Net spin moment per atom and volume per atom across crystals that contain scandium

For 6 crystals that contain scandium we have calculated the net spin moment per atom and volume per atom with PBEsol, using GPAW, and the results are collected in the following table.

```
crystal          net moment per atom (μB)  volume per atom (Å³)
ScHfMn4 (F-43m)                       0.3                13.531
ScVZn2 (P4/mmm)                       0.4                15.657
ScCrFeCoO6 (R3)                       0.8                 9.771
ScCrInC (P-6m2)                       0.3                14.725
Ce2YScO6 (P3m1)                       0.2                13.481
ScCrF5 (Immm)                         0.6                14.248
```

The net spin moment per atom ranges from 0.2 μB for Ce2YScO6 up to 0.8 μB for ScCrFeCoO6. In this table, the net spin moment per atom and the volume per atom show no clear relation to each other. If we separate out the 3 crystals that contain chromium, their mean net spin moment per atom comes to 0.6 μB, compared with 0.3 μB for the others.